This entry collects calculated values of the volume per atom and band gap for 13 crystals that contain tellurium. All calculations were carried out in GPAW 26.7.0 at the rSCAN level.

| crystal | structure | volume per atom (Å³) | band gap (eV) |
|---|---|---|---|
| CdTe | rock salt | 28.0 | 0.000 |
| GeAs2Te3S | Imm2 | 27.4 | 0.000 |
| BiTe | rock salt | 34.0 | 0.000 |
| TlCuTe2 | P-4m2 | 31.4 | 0.000 |
| GeTe | rock salt | 26.6 | 0.184 |
| GeTe | R3m | 27.9 | 0.602 |
| ZnIn2Te4 | I-4 | 34.1 | 1.322 |
| YTlTe2 | I4/mcm | 36.0 | 1.398 |
| ZnGaInTe4 | I-4 | 32.2 | 1.399 |
| Be4TeS3 | P-43m | 16.3 | 2.243 |
| BeTe | zinc blende | 22.6 | 2.340 |
| K2Te | antifluorite | 45.5 | 2.495 |
| Li2Te | antifluorite | 23.2 | 2.894 |

Averaged over the 3 crystals that contain germanium, the band gap is 0.262 eV. For the others it is 1.409 eV. The values of the band gap and of the volume per atom appear largely unrelated in the present selection.